For each of 8 point defects in crystals that contain oxygen, the table gives gap between filled and empty levels and distance to the site's neighbours. These are r2SCAN results obtained with the unnamed code.

```
crystal,crystal structure,defect,gap between filled and empty levels (eV),mean distance to neighbours (Å)
Nb2O5,Pbam,"W-doped, cell of 28 atoms",0.00,1.8688
NbGa2SbO8,Cm,"Si-doped, cell of 48 atoms",0.00,1.8215
Na2MoO4,spinel,"Ta-doped, cell of 56 atoms",0.00,1.8566
MgBi2O6,P4_2/mnm,6.25% As,0.08,1.8757
Ca2SnO4,Pbam,"Cd-doped, cell of 28 atoms",0.09,2.2164
TaNO,C2/m,"Na-doped, cell of 48 atoms",1.34,2.5244
SrHfO3,I4/mcm,"Zr-doped, cell of 40 atoms",4.62,2.0886
Li2O,antifluorite,"K-doped, cell of 48 atoms",5.71,2.3376
```

In most cases, the larger the gap between filled and empty levels, the larger the distance to the site's neighbours. One exception: Zr-doped SrHfO3, with gap between filled and empty levels 4.62 eV, has a distance to the site's neighbours of 2.0886 Å, while Cd-doped Ca2SnO4, with gap between filled and empty levels 0.09 eV, has 2.2164 Å. So Zr-doped SrHfO3 has the larger gap between filled and empty levels but its distance to the site's neighbours is smaller.